Below are calculated values of effective electron mass and band gap for 6 sheets that contain sulfur. The calculations used TPSS in VASP 6.6.1. Before these calculations, each structure had been relaxed with r2SCAN.

| crystal | electron mass (mₑ) | band gap (eV) |
|---|---|---|
| BiSbS3 | 0.21 | 0.9 |
| Ga2In2SeS3 | 0.22 | 2.0 |
| AlGa3In4Se2S6 | 0.24 | 2.1 |
| AlGaIn2SeS3 | 0.27 | 2.2 |
| Al2In2SeS3 | 0.81 | 2.3 |
| Al3GaIn4Se2S6 | 0.33 | 2.2 |

The band gap ranges from 0.9 eV for BiSbS3 to 2.3 eV for Al2In2SeS3. Sorting by band gap roughly sorts by effective electron mass in the same direction. The match is not exact.